Table of minimum direct gaps for crystals of space group P2_1/c

Calculations with HSE03, carried out in VASP 6.6.1, gave the minimum direct gaps of 6 crystals of space group P2_1/c shown in the table. Before the properties were calculated, each structure had been relaxed at the PBEsol level. The mean atomic mass was not calculated but followed directly from the formula of each crystal.

```json
[
  {"crystal": "BaGa2As2", "mean atomic mass (u)": 85, "minimum direct gap (eV)": 1.8},
  {"crystal": "ZrHfO4", "mean atomic mass (u)": 56, "minimum direct gap (eV)": 5.1},
  {"crystal": "GeSnO4", "mean atomic mass (u)": 43, "minimum direct gap (eV)": 2.6},
  {"crystal": "PdPtSe4", "mean atomic mass (u)": 103, "minimum direct gap (eV)": 1.2},
  {"crystal": "AgSb2", "mean atomic mass (u)": 117, "minimum direct gap (eV)": 0.9},
  {"crystal": "AgP2", "mean atomic mass (u)": 57, "minimum direct gap (eV)": 1.2}
]
```

In most cases, a higher mean atomic mass was accompanied by a smaller minimum direct gap. An exception was BaGa2As2, whose mean atomic mass of 85 u exceeded the 57 u of AgP2, while its minimum direct gap of 1.8 eV was larger than the 1.2 eV of AgP2. Of the crystals in the table, ZrHfO4 had the largest minimum direct gap (5.1 eV) and AgSb2 the smallest minimum direct gap (0.9 eV).